The lattice parameter a and maximum zone-centre phonon frequency without LO shift of 18 crystals of the CsCl type were calculated with r2SCAN, using VASP 6.6.1, and are collected in the table.

```
crystal  a (Å)  max. phonon at Γ, no LO shift (cm⁻¹)
RbI       4.43                                  63.3
KI        4.29                                  77.6
BaCd      4.23                                  85.2
SrTl      4.07                                  90.7
CdAu      3.36                                 114.3
LuIr      3.34                                 137.8
ScAu      3.39                                 146.2
TiAu      3.26                                 147.1
ZrRh      3.28                                 159.6
HfMo      3.31                                 178.7
FePd      3.04                                 182.3
VRh       3.04                                 184.1
AlAg      3.19                                 191.0
GdMg      3.83                                 208.3
NbMo      3.22                                 255.9
TiFe      2.94                                 259.9
MgTi      3.35                                 292.1
AlRu      2.98                                 326.1
```

In most cases, the maximum zone-centre phonon frequency without LO shift is lower where the lattice parameter a is larger. GdMg and TiAu depart from this tendency. GdMg has the larger lattice parameter a (3.83 Å against 3.26 Å), yet its maximum zone-centre phonon frequency without LO shift (208.3 cm⁻¹) is higher than that of TiAu (147.1 cm⁻¹). The smallest lattice parameter a in the table is that of TiFe (2.94 Å), and the largest lattice parameter a is that of RbI (4.43 Å).